**Refractive index and static permittivity for a set of crystals that contain sulfur**

The following table gathers calculated refractive index and static permittivity for 9 crystals that contain sulfur. The calculations were performed in VASP 6.6.1 at the PBEsol level.

```
crystal    structure  long-wavelength refractive index  static relative permittivity
Na4SeSO8        F222                              1.55                          6.24
Cs2S3         Cmc2_1                              2.02                          7.58
Mg4Te2SeS         Pm                              2.28                          7.97
MgZnSeS           Cc                              2.33                          8.23
Na2CuPS4         I-4                              2.38                         13.82
MgCd5S6         P31m                              2.40                          8.93
Cs2Pt3S4        Fmmm                              2.52                          9.77
HfSO           P2_13                              2.70                         15.88
Ga2Se2S         Imm2                              2.74                         11.14
```

Of the crystals in the table, Ga2Se2S has the highest refractive index, at 2.74, and Na4SeSO8 the lowest, at 1.55. There is a general tendency for the static permittivity to be higher in those crystals whose refractive index is higher. Compare Cs2Pt3S4 with Na2CuPS4: the refractive index is higher for Cs2Pt3S4 (2.52, against 2.38), whereas the static permittivity is lower (9.77, against 13.82).